Crystals of two elements: densities of states near the Fermi level

The following table contains calculated values: the densities of states near the Fermi level of 9 crystals of two elements, obtained with rMS-RPBEl in VASP 6.6.1. The crystal structures had been relaxed with PBEsol before these calculations. The mean atomic mass is included for reference. It is derived from the formula, not from the calculations.

```
crystal           DOS within 0.2 eV of the Fermi level (states/eV per atom)  mean atomic mass (u)
MnGe (P2_13)                                                            0.3                  63.8
CuGe (P2_13)                                                            0.3                  68.1
In2Te (C2/m)                                                            0.4                 119.1
AuSn2 (R-3m)                                                            0.4                 144.8
AgSn2 (R-3m)                                                            0.5                 115.1
TiCo (CsCl type)                                                        0.6                  53.4
ReGe (P2_13)                                                            0.7                 129.4
CoPd (Pmma)                                                             0.7                  82.7
TiGe (P2_13)                                                            0.9                  60.2
```

Knowing the density of states near the Fermi level of a crystal in this table does not allow a reliable estimate of its mean atomic mass.